## Crystals that contain tellurium: bulk modulus and Poisson's ratio

This table lists the bulk modulus and Poisson's ratio of 16 crystals that contain tellurium. The values were calculated with PET-MAD-S 1.6 in UPET 0.3.1.

| crystal | bulk modulus (GPa) | Poisson's ratio |
|---|---|---|
| CdTe (wurtzite) | 37.98 | 0.3433 |
| Ca2TeSe (P4/mmm) | 43.94 | 0.2175 |
| Mg2CdTe2Se (P3m1) | 40.30 | 0.3378 |
| Cd10Te8SeS (Pm) | 39.99 | 0.3557 |
| Mg3Hg3Te4Se2 (P3m1) | 41.14 | 0.3511 |
| Mg2Zn2TeSe3 (P3m1) | 48.21 | 0.3156 |
| CdTe (zinc blende) | 36.75 | 0.3890 |
| Pb6Te3Se2S (C2/m) | 44.04 | 0.2884 |
| In2TeS (R-3m) | 48.75 | 0.3157 |
| Ca4Te3Se (Pm-3m) | 41.63 | 0.2238 |
| Hg3SnTe2Se2 (Pmmm) | 53.45 | 0.3534 |
| Mg2HgTe2S (P3m1) | 41.58 | 0.3386 |
| Cu5TeS4 (Cm) | 85.07 | 0.3961 |
| MgCd2TeS2 (Cc) | 50.22 | 0.3512 |
| Sn6Te2Se3S (C2/m) | 44.38 | 0.2861 |
| ZnTe (zinc blende) | 47.19 | 0.2813 |

There is no obvious pattern linking the Poisson's ratio to the bulk modulus in these data.